The table below lists the change in volume per atom and distance to the site's neighbours of 12 point defects in crystals that contain aluminium, all calculated with PBEsol in VASP.

\begin{tabular}{lrrrr}
\hline
crystal & crystal structure & defect & change in volume (\%) & mean distance to neighbours (Å) \\
\hline
VAlC2 & R3m & Pb-doped, cell of 28 atoms & 3.0 & 2.2245 \\
Al2PN & P3m1 & Se-doped, cell of 36 atoms & 1.3 & 2.4069 \\
AlGa2InSb4 & Pmm2 & Te-doped, cell of 32 atoms & 1.2 & 2.8283 \\
Ti5Al2C3 & R-3m & 16.7\% In & 1.1 & 2.9916 \\
AlGa2In3As6 & P3m1 & Ge-doped, cell of 36 atoms & -0.2 & 2.5017 \\
InAlN2 & P3m1 & 16.7\% Cd & -0.3 & 2.2014 \\
NbAl & Cmmm & 8.33\% Zn & -0.4 & 2.8561 \\
Al7Cu & C2/m & 3.57\% Si, −3.6\% biaxial strain in the (001) plane & -0.5 & 2.7434 \\
Al3SbAsP & P3m1 & 8.33\% Si & -0.6 & 2.4880 \\
AlIn2Sb2As & P3m1 & 12.5\% Cd & -0.7 & 2.6792 \\
Al2Ga2SbAs3 & P-4m2 & Si-doped, cell of 32 atoms & -1.6 & 2.4499 \\
AlIn2Sb3 & P3m1 & 25\% Ge & -1.7 & 2.6921 \\
\hline
\end{tabular}

The change in volume per atom ranges from -1.7 % for AlIn2Sb3 with 25% Ge up to 3.0 % for Pb-doped VAlC2. For these crystals, the distance to the site's neighbours and the change in volume per atom appear to vary independently of each other. Pb-doped VAlC2 and InAlN2 with 16.7% Cd have nearly the same distance to the site's neighbours (2.2245 Å and 2.2014 Å), but their change in volume per atom differs clearly (3.0 % against -0.3 %).